For 8 crystals that contain oxygen, the density of states near the Fermi level and net spin moment per atom below were computed with PBEsol+U using VASP. Before these calculations, the structures were relaxed using PBE.

```
crystal           structure  DOS within 0.2 eV of the Fermi level (states/eV per atom)  net moment per atom (μB)
Ru2SnPbO6            P4/mmm                                                        0.6                     0.290
VO2                P4_2/mnm                                                        0.5                     0.333
Eu3CdO4               Pm-3m                                                        0.3                     2.596
Fe2SnPbO6            P4/mmm                                                        0.3                     0.836
SrCaFe2O6            P4/mmm                                                        0.2                     0.806
MnFeSb2O6                Cm                                                        0.2                     0.892
YFeO3      cubic perovskite                                                        0.2                     0.977
SrEu3O4               Pm-3m                                                        0.0                     2.625
```

SrEu3O4 has the largest net spin moment per atom in the table, 2.625 μB, and Ru2SnPbO6 the smallest, 0.290 μB. Where the net spin moment per atom is larger, the density of states near the Fermi level tends to be lower. Compare Eu3CdO4 and SrCaFe2O6: the net spin moment per atom is 2.596 μB against 0.806 μB, so larger for Eu3CdO4, but the density of states near the Fermi level of Eu3CdO4, 0.3 states/eV per atom, is higher than the 0.2 states/eV per atom of SrCaFe2O6. Eu3CdO4 and SrEu3O4 almost match in net spin moment per atom (2.596 μB against 2.625 μB). Their densities of states near the Fermi level, 0.3 states/eV per atom and 0.0 states/eV per atom, do not.